# Computed elastic constant C33, mean nearest-neighbour distance and band gap for crystals that contain germanium

For 6 crystals that contain germanium, the elastic constant C33, mean nearest-neighbour distance and band gap were calculated in SIESTA with optB88-vdW, and the table collects the results.

```
crystal	structure	C33 (GPa)	mean nearest-neighbour distance (Å)	band gap (eV)
Sc4GeTe7	P-3m1	65	2.91	0.58
GeO2	P4_2/mnm	453	1.92	0.56
ZnGeN2	R-3m	420	2.12	0.49
Ge2SeS	R-3m	99	2.80	0.22
SrGe2	I4/mmm	128	2.61	0.00
HfGeN2	P4/mmm	361	2.30	0.00
```

Of all entries, the elastic constant C33 was highest for GeO2 (453 GPa) and lowest for Sc4GeTe7 (65 GPa). The elastic constant C33 and the mean nearest-neighbour distance put the crystals in exactly opposite order.